The following table holds the band gap and ionisation energy of 20 films that contain aluminium. All values come from calculations with PBE in Quantum ESPRESSO.

| crystal | crystal structure | film | band gap (eV) | ionisation energy (eV) |
|---|---|---|---|---|
| GaAl3N4(11-20) | R-3m | 5.8 Å | 0.3 | 4.670 |
| MgAl2N2(11-20) | R-3m | 7.6 Å | 0.5 | 3.961 |
| Sc2AlInN4(010) | C2/m | 7.9 Å | 0.7 | 4.010 |
| AlGaInP3(11-20) | P3m1 | 6.0 Å | 0.7 | 5.484 |
| Al3Ga2Sb5(11-20) | R3m | 8.8 Å | 0.7 | 4.723 |
| ScAlN2(10-10) | R-3m | 5.3 Å | 0.8 | 4.505 |
| Sc3Al2BN6(11-20) | – | 9 Å, B at the surface | 0.8 | 3.662 |
| Al5Ga5In5As9P6(010) | – | 10 Å, P at the surface | 0.8 | 5.098 |
| Al2InAsP2(010) | – | 12 Å, As at the surface | 1.0 | 5.288 |
| Al2InP3(010) | – | 12 Å, P at the surface | 1.1 | 5.531 |
| AlInO3(11-20) | R3m | 9.8 Å | 1.3 | 5.745 |
| AlIn4As5(11-20) | R3m | 4.3 Å | 1.6 | 5.205 |
| Al4Sb2AsP(11-20) | R3m | 4.2 Å | 1.7 | 5.430 |
| AlInSbN3(100) | – | 10 Å, Sb at the surface | 1.8 | 4.956 |
| AlGa4P5(100) | I-4m2 | 3.9 Å | 2.0 | 5.691 |
| Al2Ga3P5(11-20) | R3m | 3.9 Å | 2.0 | 5.781 |
| Al2SeS(100) | Pmn2_1 | 3.7 Å | 2.2 | 5.619 |
| AlGaO3(10-11) | R-3 | 4.1 Å | 2.5 | 6.144 |
| AlHO2(110) | Pnma | 6.9 Å | 3.2 | 5.943 |
| LuAlO3(11-20) | R3c | 10.5 Å | 3.8 | 6.288 |

Sorting by ionisation energy, we find that the band gap mostly rises along with it. A case that does not fit is the comparison of AlGaInP3(11-20) (ionisation energy 5.484 eV, band gap 0.7 eV) with AlInSbN3(100) (ionisation energy 4.956 eV, band gap 1.8 eV), where the higher ionisation energy is accompanied by a smaller band gap. The mean band gap is 2.7 eV among the 4 crystals that contain oxygen and 1.2 eV among the others.